The table below lists the formation energy, electron mean free path at 300 K and Drude plasma energy of 7 crystals that contain silicon, calculated with PBEsol in the unnamed code.

<table>
<tr><th>crystal</th><th>structure</th><th>formation energy (eV/atom)</th><th>electron mean free path at 300 K (nm)</th><th>Drude plasma energy (eV)</th></tr>
<tr><td>CaIrSi3</td><td>I4mm</td><td>-0.6837</td><td>5.80</td><td>4.408</td></tr>
<tr><td>LuRu2Si2</td><td>I4/mmm</td><td>-0.8871</td><td>7.90</td><td>4.729</td></tr>
<tr><td>TiMoSi4</td><td>C2/m</td><td>-0.5611</td><td>10.42</td><td>4.681</td></tr>
<tr><td>ZrTiSi4</td><td>F222</td><td>-0.6349</td><td>10.77</td><td>5.245</td></tr>
<tr><td>Ru3WSi2</td><td>P4/mmm</td><td>-0.5082</td><td>10.97</td><td>5.571</td></tr>
<tr><td>HfSi2</td><td>Fddd</td><td>-0.6176</td><td>12.07</td><td>5.744</td></tr>
<tr><td>TiNbSi2Ge2</td><td>F222</td><td>-0.5584</td><td>17.17</td><td>4.167</td></tr>
</table>

The formation energy ranges from -0.8871 eV/atom for LuRu2Si2 to -0.5082 eV/atom for Ru3WSi2. Crystals with a longer electron mean free path at 300 K tend to have a higher formation energy as well, although the trend is not strict. One departure from the trend: LuRu2Si2 has a longer electron mean free path at 300 K than CaIrSi3 (7.90 nm versus 5.80 nm), while its formation energy is lower (-0.8871 eV/atom versus -0.6837 eV/atom).